Elastic constant C44, density and maximum zone-centre phonon frequency without LO shift of crystals of space group P-62m

The table below lists the elastic constant C44, density and maximum zone-centre phonon frequency without LO shift of 7 crystals of space group P-62m, as calculated with MACE-MPA-0 in MACE. Of the quantities listed, only the mean atomic mass is independent of the calculations, since it is fixed by the formula.

```
crystal	C44 (GPa)	density (g/cm³)	max. phonon at Γ, no LO shift (cm⁻¹)	mean atomic mass (u)
TaPdSi	144.2	11.68	367.74	105.15
Ni6SiGe2	91.8	8.34	365.85	58.39
HfMnB	141.2	11.24	525.39	81.41
Sc10Si3Ge3	60.6	3.89	297.46	46.98
LiAg2	17.8	7.30	311.28	74.23
ZrZnSi	85.6	6.07	310.72	61.56
TiNbGe	122.6	7.26	314.43	71.13
```

At the extremes of the table are TaPdSi, whose elastic constant C44 of 144.2 GPa is the highest elastic constant C44 listed, and LiAg2, whose elastic constant C44 of 17.8 GPa is the lowest elastic constant C44. In general, the maximum zone-centre phonon frequency without LO shift increases with the elastic constant C44, although the correspondence is not strict. TaPdSi departs from this tendency. Its elastic constant C44 is higher than that of HfMnB (144.2 GPa against 141.2 GPa), yet its maximum zone-centre phonon frequency without LO shift is lower (367.74 cm⁻¹ against 525.39 cm⁻¹).